# Poisson's ratio and elastic constant C33 in crystals that contain tin

This entry lists 11 crystals that contain tin together with their Poisson's ratio and elastic constant C33, which I obtained from PBEsol calculations in the unnamed plane-wave code.

```
crystal            Poisson's ratio  C33 (GPa)
ZrTiSnPbO6 (R3m)              0.35        194
KSnSb (P6_3mc)                0.25         31
Sn3N4 (P31c)                  0.33        186
Mg3ZnSn2O8 (R-3m)             0.32        273
AgAuPd2Sn (P3m1)              0.41        215
Th2Sn (I4/mcm)                0.30        115
MnNiSn (P6_3/mmc)             0.33        246
Zn2GeSnAs4 (I-4)              0.27         97
Li2BeSnS4 (I-4)               0.30         63
ZnSnO3 (R3c)                  0.32        249
Cd2SnS3 (P-3m1)               0.32        107
```

In this set the elastic constant C33 is lowest for KSnSb (31 GPa) and highest for Mg3ZnSn2O8 (273 GPa). I see the Poisson's ratio and the elastic constant C33 rising together in most cases: a crystal with a higher Poisson's ratio usually has a higher elastic constant C33. Compare ZrTiSnPbO6 with Mg3ZnSn2O8: the first has the higher Poisson's ratio (0.35 against 0.32) and still the lower elastic constant C33 (194 GPa against 273 GPa). For the 3 entries that contain oxygen, the mean elastic constant C33 comes to 239 GPa, compared with 132 GPa for all others. These results say nothing about whether each crystal can actually be made, and some exist only on paper.